**Debye temperature, volume per atom and Young's modulus of crystals of three elements**

The table lists the Debye temperature, volume per atom and Young's modulus of 11 crystals of three elements. All values were calculated with SevenNet-0 in SevenNet.

| crystal | elastic Debye temperature (K) | volume per atom (Å³) | Young's modulus (GPa) |
|---|---|---|---|
| Mg3Zn2O5 (C2/m) | 620 | 9.9 | 200 |
| Ti2AlO5 (Cmcm) | 595 | 11.1 | 160 |
| TiNbO4 (P2_1) | 457 | 12.1 | 121 |
| LiGa2Co (Heusler) | 238 | 12.7 | 51 |
| Al5Ni4Cu (C2/m) | 405 | 13.3 | 120 |
| Mn3FeIr12 (Im-3m) | 271 | 13.9 | 196 |
| Nb2GeC (R-3m) | 363 | 14.7 | 147 |
| Ca4Li7Al (P2/m) | 302 | 26.5 | 24 |
| Na5Br4F (I4/mmm) | 207 | 26.9 | 26 |
| In5As2P3 (I-4m2) | 246 | 27.5 | 64 |
| Ba3GeO (Pm-3m) | 187 | 32.8 | 43 |

Crystals with a larger volume per atom tend to have a lower Debye temperature. Nb2GeC and LiGa2Co go against this trend. The volume per atom of Nb2GeC is larger (14.7 Å³ against 12.7 Å³). Yet its Debye temperature is higher: 363 K against 238 K. For the 4 crystals that contain oxygen, the Debye temperature averages 465 K. The remaining crystals average 290 K.